Silver-doped crystals: distance to the site's neighbours, density of states near the Fermi level and change in volume per atom

The table below gives the distance to the site's neighbours, density of states near the Fermi level and change in volume per atom of 19 silver-doped crystals, calculated with PBEsol in GPAW.

```
crystal   crystal structure                      defect  mean distance to neighbours (Å)  DOS within 0.4 eV of the Fermi level (states/eV per atom)  change in volume (%)
Pd                      fcc  Ag-doped, cell of 27 atoms                            2.752                                                      1.695                  0.46
Ti3Au                 Pm-3n  Ag-doped, cell of 32 atoms                            2.833                                                      1.109                  0.16
LiTlNi2            P6_3/mmc  Ag-doped, cell of 24 atoms                            2.556                                                      0.738                  1.45
YCu               CsCl type  Ag-doped, cell of 32 atoms                            3.030                                                      0.709                  0.94
CsCoCl3            P6_3/mmc  Ag-doped, cell of 30 atoms                            2.654                                                      0.655                  2.59
Li                      hcp  Ag-doped, cell of 72 atoms                            2.919                                                      0.464                 -1.42
Cu3Pt            Cu3Au type  Ag-doped, cell of 32 atoms                            2.659                                                      0.402                  1.32
Al5Cu                 P-3m1  Ag-doped, cell of 24 atoms                            2.753                                                      0.401                  1.52
LiMg7                 P-6m2  Ag-doped, cell of 32 atoms                            3.090                                                      0.388                 -1.87
Li3In                 Fm-3m  Ag-doped, cell of 32 atoms                            2.786                                                      0.382                 -1.40
Re2C               P6_3/mmc  Ag-doped, cell of 24 atoms                            2.295                                                      0.363                  0.94
Al2Cu                I4/mcm  Ag-doped, cell of 24 atoms                            2.624                                                      0.348                  2.43
Li5Tl2                 R-3m  Ag-doped, cell of 28 atoms                            3.027                                                      0.347                 -1.41
Li3Pb                 Fm-3m  Ag-doped, cell of 32 atoms                            2.845                                                      0.302                 -0.94
MgGaAu                P-62m  Ag-doped, cell of 27 atoms                            2.737                                                      0.287                 -0.40
AlGaAu                 R-3m  Ag-doped, cell of 24 atoms                            2.615                                                      0.281                  0.02
LiBeCuIr              F-43m  Ag-doped, cell of 32 atoms                            2.453                                                      0.264                  1.51
Zn7Mo                 Fm-3m  Ag-doped, cell of 32 atoms                            2.726                                                      0.264                  0.41
Mg4GaBi                R-3m  Ag-doped, cell of 24 atoms                            3.025                                                      0.184                 -0.91
```

The change in volume per atom and the density of states near the Fermi level do not appear to be related in any consistent way here. In terms of density of states near the Fermi level, Ag-doped Pd (1.695 states/eV per atom) and Ag-doped Mg4GaBi (0.184 states/eV per atom) mark the two ends of the range.